### Distance to the site's neighbours, substitution energy and density of states near the Fermi level in point defects in crystals that contain ruthenium

This table reports calculated distance to the site's neighbours, substitution energy and density of states near the Fermi level for 6 point defects in crystals that contain ruthenium. The calculations used LDA in VASP.

\begin{tabular}{lrrrrr}
\hline
crystal & crystal structure & defect & mean distance to neighbours (Å) & substitution energy (eV) & DOS within 0.4 eV of the Fermi level (states/eV per atom) \\
\hline
AlRu & CsCl type & Sb-doped, cell of 32 atoms & 2.75 & 1.539 & 0.6 \\
Al8Cu3Ru & C222 & Zn-doped, cell of 36 atoms & 2.59 & 0.526 & 0.4 \\
MnRu2Sb & Heusler & Co-doped, cell of 32 atoms & 2.63 & 0.431 & 0.7 \\
Hf2Ru2AsP & P-6 & Ge-doped, cell of 36 atoms & 2.65 & 0.242 & 0.5 \\
Al4Ni2AgRu & P4/mmm & Cu-doped, cell of 32 atoms & 2.50 & -0.627 & 0.4 \\
Sr2TiRuO6 & P4/mmm & La-doped, cell of 40 atoms & 2.69 & -1.650 & 0.3 \\
\hline
\end{tabular}

The table reveals no consistent connection between substitution energy and distance to the site's neighbours.